Poisson's ratio and density calculated for crystals of space group Cmmm

Calculated values of the Poisson's ratio and density are reported for 17 crystals of space group Cmmm. GPAW 26.7.0 was used throughout, with PBEsol as the method.

```json
[
  {"crystal": "AuPd3", "Poisson's ratio": 0.3858, "density (g/cm³)": 14.0},
  {"crystal": "CdCoF4", "Poisson's ratio": 0.3818, "density (g/cm³)": 5.2},
  {"crystal": "ZnCdF4", "Poisson's ratio": 0.3780, "density (g/cm³)": 5.3},
  {"crystal": "LiAg2Br3", "Poisson's ratio": 0.3750, "density (g/cm³)": 5.7},
  {"crystal": "Hg4TeSe3", "Poisson's ratio": 0.3581, "density (g/cm³)": 10.1},
  {"crystal": "Y2PF3", "Poisson's ratio": 0.3365, "density (g/cm³)": 3.2},
  {"crystal": "MgCoF4", "Poisson's ratio": 0.3365, "density (g/cm³)": 3.9},
  {"crystal": "TiMo3", "Poisson's ratio": 0.3194, "density (g/cm³)": 9.1},
  {"crystal": "LuTaO4", "Poisson's ratio": 0.3062, "density (g/cm³)": 9.1},
  {"crystal": "ScZrNi4Si4", "Poisson's ratio": 0.3035, "density (g/cm³)": 5.9},
  {"crystal": "LuYOs4Si4", "Poisson's ratio": 0.2990, "density (g/cm³)": 11.6},
  {"crystal": "GeSnO4", "Poisson's ratio": 0.2883, "density (g/cm³)": 6.6},
  {"crystal": "HfGeO4", "Poisson's ratio": 0.2870, "density (g/cm³)": 7.9},
  {"crystal": "SnSiO4", "Poisson's ratio": 0.2749, "density (g/cm³)": 5.9},
  {"crystal": "Ti2AlGa", "Poisson's ratio": 0.2603, "density (g/cm³)": 5.2},
  {"crystal": "SiGeO4", "Poisson's ratio": 0.2439, "density (g/cm³)": 5.2},
  {"crystal": "TiTaAl6", "Poisson's ratio": 0.1812, "density (g/cm³)": 5.2}
]
```

The lowest Poisson's ratio is obtained for TiTaAl6, with 0.1812, and the highest for AuPd3, with 0.3858. When the Poisson's ratio is compared with the density, no clear pattern emerges.